Data set: band gap and mean nearest-neighbour distance of crystals of space group R3m

This table lists the band gap and mean nearest-neighbour distance of 9 crystals of space group R3m. We calculate all values with rSCAN in VASP.

```
crystal      band gap (eV)  mean nearest-neighbour distance (Å)
KNbO3                  2.5                               2.0879
MnCdTe2                1.1                               2.7736
MnCdSe2                0.7                               2.5715
CdHgTeSe               0.0                               2.7223
SiSn2Pb                0.0                               2.6944
Ga2SbAs                0.0                               2.5126
AlInSbN                0.0                               2.1554
In2B3Sb4P              0.0                               2.3192
Ti3Ta2Nb2N7            0.0                               2.1482
```

Across these crystals, the mean nearest-neighbour distance and the band gap do not relate in any obvious pattern. The mean nearest-neighbour distance ranges from 2.0879 Å for KNbO3 to 2.7736 Å for MnCdTe2.